### Crystals that contain titanium: Fermi velocity, transverse speed of sound and elastic constant C11

What we had here were 7 crystals that contain titanium, and for each of them we calculated the Fermi velocity, transverse speed of sound and elastic constant C11 with r2SCAN, using the unnamed plane-wave code.

| crystal | structure | mean Fermi velocity (×10⁵ m/s) | transverse speed of sound (km/s) | C11 (GPa) |
|---|---|---|---|---|
| Ti2TaW | Heusler | 4.0 | 1.6 | 201 |
| TiTaAlRu | P4mm | 2.6 | 2.6 | 324 |
| TiP | rock salt | 5.3 | 4.6 | 337 |
| Ti3Ag | Cu3Au type | 1.4 | 1.4 | 155 |
| TiCo2Sn | Heusler | 4.5 | 3.3 | 259 |
| TiCuAg | P3m1 | 3.3 | 1.8 | 155 |
| TiTaGe2 | P4/mmm | 4.4 | 2.7 | 220 |

Crystals whose Fermi velocity was higher usually had a transverse speed of sound that was higher as well, with some exceptions. One exception was Ti2TaW against TiTaAlRu. Ti2TaW had the higher Fermi velocity (4.0 ×10⁵ m/s against 2.6 ×10⁵ m/s), yet its transverse speed of sound was lower, 1.6 km/s against 2.6 km/s. The highest Fermi velocity in the table belonged to TiP (5.3 ×10⁵ m/s), and the lowest Fermi velocity belonged to Ti3Ag (1.4 ×10⁵ m/s).